### Exercise: comparing effective electron mass and band gap across crystals that contain sulfur

Using PBE+D3 as implemented in PySCF, the effective electron mass and band gap were calculated for 8 crystals that contain sulfur. The results are shown below. The structures were not relaxed with the same method: that step was done earlier with PBE+D3(BJ).

```
crystal      structure  electron mass (mₑ)  band gap (eV)
Bi3SbS6            R3m               0.220            0.5
In2SeS           P-3m1               0.097            0.5
BiAsS2I2        Pmc2_1               0.302            1.4
In4Se3S             Cm               0.084            0.4
Se5S4               P1               0.218            0.9
HgSnS3             R-3               0.078            0.5
Bi2SbAsS4I4         Pm               0.326            1.3
SnS2         CdI2 type               0.375            1.1
```

The effective electron mass ranges from 0.078 mₑ for HgSnS3 up to 0.375 mₑ for SnS2. If we order the crystals by effective electron mass, the band gap mostly increases along the list as well. Check SnS2 and BiAsS2I2 for yourself. SnS2 has the larger effective electron mass (0.375 mₑ, against 0.302 mₑ for BiAsS2I2), yet its band gap (1.1 eV) is smaller than that of BiAsS2I2 (1.4 eV). If we separate the 3 crystals that contain selenium from the rest, the mean effective electron mass is 0.133 mₑ for the first group and 0.260 mₑ for the second.